Crystals of two elements and their Fermi velocity and density of states near the Fermi level

The Fermi velocity and density of states near the Fermi level of 13 crystals of two elements were calculated with LDA+SOC in FLEUR, and the results are collected in the following table. All values refer to crystal structures that had been relaxed with PBE in an earlier step.

| crystal | structure | mean Fermi velocity (×10⁵ m/s) | DOS within 0.2 eV of the Fermi level (states/eV per atom) |
|---|---|---|---|
| NbN | NiAs type | 4.5 | 0.209 |
| TaB2 | P6/mmm | 8.6 | 0.329 |
| ZrN | rock salt | 10.3 | 0.330 |
| NbB2 | P6/mmm | 8.1 | 0.345 |
| SnC | rock salt | 6.8 | 0.461 |
| PdSe | NiAs type | 4.3 | 0.489 |
| ZrAs | rock salt | 7.2 | 0.515 |
| WN | WC type | 6.5 | 0.544 |
| LaGa2 | P6/mmm | 4.6 | 0.565 |
| IrTe2 | CdI2 type | 4.9 | 0.580 |
| ScPt3 | Cu3Au type | 3.6 | 0.716 |
| VSi | Cmmm | 4.3 | 0.743 |
| TiRh | P4/mmm | 3.5 | 1.268 |

TiRh and NbN mark the two ends of the density of states near the Fermi level range, at 1.268 states/eV per atom and 0.209 states/eV per atom respectively. Fermi velocity and density of states near the Fermi level are negatively correlated in this set: crystals whose Fermi velocity is higher mostly have a lower density of states near the Fermi level. The trend does not hold for ZrAs and NbN. Although the Fermi velocity of ZrAs, 7.2 ×10⁵ m/s, is higher than that of NbN, 4.5 ×10⁵ m/s, the density of states near the Fermi level of ZrAs (0.515 states/eV per atom) is higher than that of NbN (0.209 states/eV per atom). Averaged over the 3 crystals that contain nitrogen, the density of states near the Fermi level is 0.361 states/eV per atom. For the remaining crystals the mean is 0.601 states/eV per atom.